## A table of minimum direct gap and volume per atom for crystals of three elements

We calculated the minimum direct gap and volume per atom for 12 crystals of three elements, using PBEsol in VASP, and collected the results in the table that follows. The mean atomic mass is just the formula worked out, not something the calculations produce.

\begin{tabular}{lrrrr}
\hline
crystal & structure & minimum direct gap (eV) & mean atomic mass (u) & volume per atom (Å³) \\
\hline
Si3CO8 & C2/m & 3.08 & 18.69 & 7.6 \\
Na3VO4 & I-42m & 4.06 & 22.99 & 14.8 \\
ZrGeO4 & Pmn2\_1 & 1.96 & 37.98 & 11.1 \\
LiTaO3 & P6\_322 & 3.33 & 47.18 & 9.8 \\
Ta2Nb4S15 & Cm & 0.50 & 57.83 & 22.4 \\
YInN2 & P4/nmm & 0.67 & 57.94 & 13.5 \\
In3BP4 & P-43m & 0.95 & 59.90 & 21.2 \\
Cs2PtF6 & Fm-3m & 2.71 & 63.88 & 20.0 \\
ZnTlF3 & cubic perovskite & 3.91 & 65.35 & 14.0 \\
GaIn5P6 & P-4m2 & 0.65 & 69.14 & 24.5 \\
Ge2SnSe3 & Cm & 0.22 & 83.48 & 23.5 \\
KInTe2 & I4/mcm & 1.14 & 102.28 & 33.3 \\
\hline
\end{tabular}

KInTe2 comes out with the largest volume per atom in the table, 33.3 Å³, while Si3CO8 has the smallest, 7.6 Å³. The mean atomic mass and the volume per atom go the same way on the whole, in that the higher the one, the larger the other, as a rule rather than without fail.

An exception is ZnTlF3: its mean atomic mass is higher than that of Ta2Nb4S15 (65.35 u against 57.83 u), yet its volume per atom is smaller (14.0 Å³ against 22.4 Å³). Another exception shows up when you put LiTaO3 next to Na3VO4. The mean atomic mass of LiTaO3 is higher, 47.18 u to 22.99 u, while its volume per atom is smaller, 9.8 Å³ to 14.8 Å³. Averaged over the 4 crystals that contain oxygen, the volume per atom is 10.8 Å³. For the remaining ones it is 21.6 Å³.